# Calculated band gaps, crystals that contain antimony

For 14 crystals that contain antimony, the band gaps were calculated with HSE06 in VASP and collected in the table below. The structures used here had first been relaxed with r2SCAN. Mean atomic masses were taken from the formulas, not from the calculations.

| crystal | structure | band gap (eV) | mean atomic mass (u) |
|---|---|---|---|
| Os2Sb2O7 | Fd-3m | 0.33 | 66.91 |
| Ga6Sb5P | Pmm2 | 0.64 | 88.18 |
| Ba3SbN | P6_3/mmc | 1.52 | 109.55 |
| K2AuSbCl6 | Fm-3m | 0.88 | 60.96 |
| Pb2Sb2Te3S2 | Cm | 0.43 | 122.76 |
| AlGaInSb3 | I4mm | 0.00 | 96.13 |
| K2BiSbO4 | C2 | 2.69 | 59.12 |
| InBSbP | P3m1 | 0.00 | 69.59 |
| In6SbP5 | P3m1 | 0.00 | 80.46 |
| Al3In3Sb2N4 | P3m1 | 0.00 | 60.41 |
| AlGa6InSb8 | F-43m | 0.79 | 95.89 |
| Al3B3SbP2N3 | P31m | 1.33 | 28.26 |
| Ga4In3Sb7 | R3m | 0.23 | 105.41 |
| Al2GaIn4B3Sb10 | C2 | 0.67 | 91.65 |

Averaged over the 7 crystals that contain indium, the band gap was 0.24 eV. For the remaining crystals the mean was 1.12 eV. The table showed no evident trend linking the band gap to the mean atomic mass.